**Table of elastic constant C11, formation energy and elastic constant C12 for crystals of space group P3m1 that contain rhodium**

Listed below are 10 crystals of space group P3m1 that contain rhodium with their elastic constant C11, formation energy and elastic constant C12, all calculated in SevenNet with SevenNet-0.

| crystal | C11 (GPa) | formation energy (eV/atom) | C12 (GPa) |
|---|---|---|---|
| Al3NiPtRh | 198 | -0.916 | 146 |
| Al3CoNiRh | 249 | -0.794 | 138 |
| Al3NiRhIr | 253 | -0.917 | 170 |
| Co2RhMo | 271 | 0.056 | 225 |
| AgRh2Ru | 298 | 0.229 | 215 |
| NiCuRh | 310 | 0.049 | 160 |
| PtRhRu2 | 347 | 0.061 | 247 |
| Ni2RhMo | 352 | 0.043 | 283 |
| RhIr2Mo | 365 | -0.141 | 271 |
| CoNiRh | 371 | 0.076 | 196 |

- At 371 GPa, the elastic constant C11 of CoNiRh is the highest in the table. That of Al3NiPtRh, at 198 GPa, is the lowest.
- Crystals with a higher elastic constant C11 tend to have a higher elastic constant C12, though not in every case.
- CoNiRh runs against this: its elastic constant C11 is higher than that of PtRhRu2 (371 GPa against 347 GPa), yet its elastic constant C12 is lower (196 GPa against 247 GPa).
- For the 3 crystals that contain aluminium, the mean elastic constant C11 comes to 233 GPa. For the others it comes to 331 GPa.
- With almost equal elastic constant C11, 365 GPa for RhIr2Mo and 371 GPa for CoNiRh, the two differ clearly in elastic constant C12: 271 GPa against 196 GPa.